## Point defects in crystals that contain antimony: maximum gap near the Fermi level and maximum atomic spin moment

Using VASP with B3LYP, we computed the maximum gap near the Fermi level and maximum atomic spin moment of 7 point defects in crystals that contain antimony. The results are listed in the table. Before these calculations, all structures had been relaxed with PBE.

```
crystal    crystal structure                                                       defect  max. gap near the Fermi level (eV)  max. spin moment of an atom (μB)
Ba2LaSbO6                R-3                                    F-doped, cell of 40 atoms                                2.34                              0.28
K3Au3Sb2                R-3m                                   Cd-doped, cell of 32 atoms                                1.08                              0.04
Mg3Sb2                 P-3m1                                 Sb vacancy, cell of 29 atoms                                0.69                              0.02
GaInSbAs                 R3m                                 Sb vacancy, cell of 27 atoms                                0.62                              0.05
CoSbS                  P2_13                           S-on-Co antisite, cell of 24 atoms                                0.57                              0.41
Ga2InSb3                Imm2  Ga-on-Sb antisite (next to 2 Ga and 2 In), cell of 30 atoms                                0.54                              0.11
InSb                wurtzite                                 Sb vacancy, cell of 35 atoms                                0.25                              0.04
```

The maximum gap near the Fermi level and the maximum atomic spin moment did not appear to be related in any clear way. The S-on-Co antisite in CoSbS had the largest maximum atomic spin moment of all the crystals, 0.41 μB, whereas the maximum atomic spin moment of the Sb vacancy in Mg3Sb2 was the smallest, 0.02 μB.